Crystals that contain magnesium compared by effective hole mass and minimum direct gap

Using Quantum ESPRESSO with PBE, we obtained the effective hole mass and minimum direct gap of 12 crystals that contain magnesium, listed in the table below. The mean atomic mass is not a result of the calculations. It follows directly from the formula.

```
crystal            hole mass (mₑ)  minimum direct gap (eV)  mean atomic mass (u)
CaMgH4 (P2_1/m)               1.1                      3.1                 11.40
Mg5SeS4 (R3m)                 0.7                      2.7                 32.87
Mg2ZnCdS4 (I-42m)             0.5                      2.3                 44.33
MgZn3S4 (Cm)                  0.5                      2.3                 43.59
MgSc2SiO6 (P-6m2)             1.8                      2.2                 23.83
MgMoPb2O6 (Fm-3m)             0.5                      1.9                 63.06
MgCd2S3 (P6_3mc)              0.5                      1.6                 57.55
Mg6TeSe4S (P3m1)              0.5                      1.5                 51.78
MgZn3Se4 (Cm)                 0.3                      1.4                 67.04
MgCd3SeS3 (R3m)               0.4                      0.9                 67.09
MgZn2CdO4 (Cm)                0.6                      0.8                 41.43
SrMg2Bi2 (P-3m1)              0.1                      0.4                110.84
```

Crystals with a larger effective hole mass mostly have a lower mean atomic mass. MgSc2SiO6 and CaMgH4 go against this tendency. MgSc2SiO6 has the larger effective hole mass (1.8 mₑ against 1.1 mₑ), yet its mean atomic mass, 23.83 u, is higher than that of CaMgH4, 11.40 u. At the top of the effective hole mass range stands MgSc2SiO6 with 1.8 mₑ. At the bottom stands SrMg2Bi2 with 0.1 mₑ. Averaged over the 3 crystals that contain oxygen, the effective hole mass is 1.0 mₑ. The remaining crystals average 0.5 mₑ.